## Maximum atomic spin moment and maximum gap near the Fermi level of point defects in crystals that contain oxygen

We calculated the maximum atomic spin moment and maximum gap near the Fermi level of 16 point defects in crystals that contain oxygen with PBE+D3, using SIESTA. The results are shown in the table below. The crystal structures used here were relaxed beforehand with a different method, PBE.

```
crystal,crystal structure,defect,max. spin moment of an atom (μB),max. gap near the Fermi level (eV)
Al2GaInO6,R3,"Cd-doped, cell of 40 atoms",0.133,2.3
Cs2O,R-3m,"Cs vacancy, cell of 35 atoms",0.159,0.6
Al3GaO6,R-3,"Pb-doped, cell of 40 atoms",0.242,2.0
ZnCdO2,P3m1,"Cd vacancy, cell of 35 atoms",0.339,0.2
Sr2MgB2O6,C2/m,25% Ge,0.362,2.2
Al3InO6,R3,"Al vacancy (site 2 of 3), cell of 39 atoms",0.372,3.0
MgZnCdO3,Cm,"Cd vacancy (site 2 of 2), cell of 35 atoms",0.383,1.0
Mg2Zn3O5,R3m,"Zn vacancy (site 1 of 3), cell of 29 atoms",0.410,1.4
Mg2Zn5O7,R3m,"Zn vacancy (site 1 of 5), cell of 41 atoms",0.416,1.1
GaIn3O6,R3,"In vacancy (site 1 of 3), cell of 39 atoms",0.470,1.0
MgZn2CdO4,R3m,"6.25% N, +0.75% biaxial strain in the (0001) plane",0.481,0.4
MgGaInO4,R3m,"Mg vacancy, cell of 27 atoms",0.482,1.5
SiGeO4,P2/c,"Si vacancy, cell of 23 atoms",0.511,2.6
Al2O3,C2/m,"Al vacancy (6-fold site), cell of 29 atoms",0.538,4.5
La2O3,P-3m1,"As-doped, cell of 30 atoms",0.654,2.5
MgZnO2,P3m1,"16.7% N, +0.8% biaxial strain in the (0001) plane",0.664,1.3
```

Sorting the crystals by maximum gap near the Fermi level does not bring any order into the maximum atomic spin moment. In this table, the two properties are not clearly related. Of all the crystals in the table, MgZnO2 with 16.7% N has the largest maximum atomic spin moment, at 0.664 μB, and Cd-doped Al2GaInO6 has the smallest maximum atomic spin moment, at 0.133 μB.